Using VASP with PBEsol, formation energy, volume per atom and band gap were calculated for 9 crystals of space group P2/c. The table gives the results. The mean atomic mass is not a calculated result. It follows directly from the formula.

```
crystal,formation energy (eV/atom),volume per atom (Å³),mean atomic mass (u),band gap (eV)
AgAuTe4,-0.0675,26.9,135.87,0.000
MgWS4,-0.6513,20.0,56.06,0.000
ZnOsO4,-1.1159,10.8,53.27,0.000
ZrNbSi4,-0.6524,15.2,49.41,0.000
Ti2TaGe3,-0.3130,16.2,82.43,0.000
Sc3InN4,-1.5017,11.5,38.21,1.018
K3SbO4,-1.6313,16.2,37.88,2.000
Na3SbO4,-1.7325,12.3,31.84,2.259
NbGaO4,-2.4408,10.6,37.77,3.086
```

The formation energy mostly follows the mean atomic mass: the higher the one, the higher the other, with some exceptions. Compare ZnOsO4 with ZrNbSi4. The mean atomic mass of ZnOsO4 is 53.27 u, that of ZrNbSi4 49.41 u, and yet the formation energy of ZnOsO4 (−1.1159 eV/atom) is lower than that of ZrNbSi4 (−0.6524 eV/atom). Of all entries, AgAuTe4 has the highest formation energy (−0.0675 eV/atom) and NbGaO4 the lowest (−2.4408 eV/atom). Splitting the table, the 4 crystals that contain oxygen give a mean formation energy of −1.7301 eV/atom, and the remaining ones −0.6372 eV/atom.

Band gaps from PBEsol tend to be smaller than measured.